All entries in the table below, the elastic constant C44 and maximum zone-centre phonon frequency without LO shift of 6 crystals that contain nickel, are results of calculations with PBEsol performed in the unnamed plane-wave code.

```
crystal,structure,C44 (GPa),"max. phonon at Γ, no LO shift (cm⁻¹)"
TaNi,P4/nmm,111,225.6
Al4CoNiRu2,I4/mmm,124,374.9
Al3Ni2Rh,P4/mmm,128,376.5
NbNi2Si2,I4/mmm,91,551.7
TaNi2Si2,I4/mmm,91,562.5
ZnBe6Ni,R-3m,74,581.5
```

The elastic constant C44 spans a range from 74 GPa for ZnBe6Ni to 128 GPa for Al3Ni2Rh. On the whole, the maximum zone-centre phonon frequency without LO shift is lower in crystals whose elastic constant C44 is higher, although not in every case. A counterexample is provided by Al3Ni2Rh and TaNi. With an elastic constant C44 of 128 GPa, Al3Ni2Rh lies above TaNi at 111 GPa, but its maximum zone-centre phonon frequency without LO shift, at 376.5 cm⁻¹, is higher than the 225.6 cm⁻¹ found for TaNi.